Fermi velocity and density of states near the Fermi level, calculated for crystals of two elements

For 12 crystals of two elements, Fermi velocity and density of states near the Fermi level were calculated with r2SCAN+rVV10 in VASP, and the table gives the results.

| crystal | structure | mean Fermi velocity (×10⁵ m/s) | DOS within 0.2 eV of the Fermi level (states/eV per atom) |
|---|---|---|---|
| ThAl | Cmcm | 3.703 | 0.94 |
| NiW2 | fluorite | 4.009 | 1.19 |
| RuMo | P4/mmm | 6.273 | 1.00 |
| PtIr | R-3m | 5.047 | 1.25 |
| Ni3Si | Cu3Au type | 1.567 | 0.54 |
| ScSe | rock salt | 6.721 | 0.60 |
| GaSi | I-4m2 | 12.234 | 0.39 |
| W3Mo | P2/m | 8.098 | 0.42 |
| PtRu3 | Cu3Au type | 6.057 | 0.97 |
| ZnCu | CsCl type | 13.456 | 0.23 |
| PtSi | wurtzite | 9.855 | 0.30 |
| NbIr3 | Cu3Au type | 6.439 | 0.35 |

- PtIr has the highest density of states near the Fermi level in the table, 1.25 states/eV per atom. The lowest belongs to ZnCu, with 0.23 states/eV per atom.
- Where the density of states near the Fermi level is higher, the Fermi velocity is mostly lower.
- RuMo and Ni3Si go against this tendency. The density of states near the Fermi level of RuMo is 1.00 states/eV per atom and that of Ni3Si is 0.54 states/eV per atom, but the Fermi velocity of RuMo, 6.273 ×10⁵ m/s, is higher than that of Ni3Si, 1.567 ×10⁵ m/s.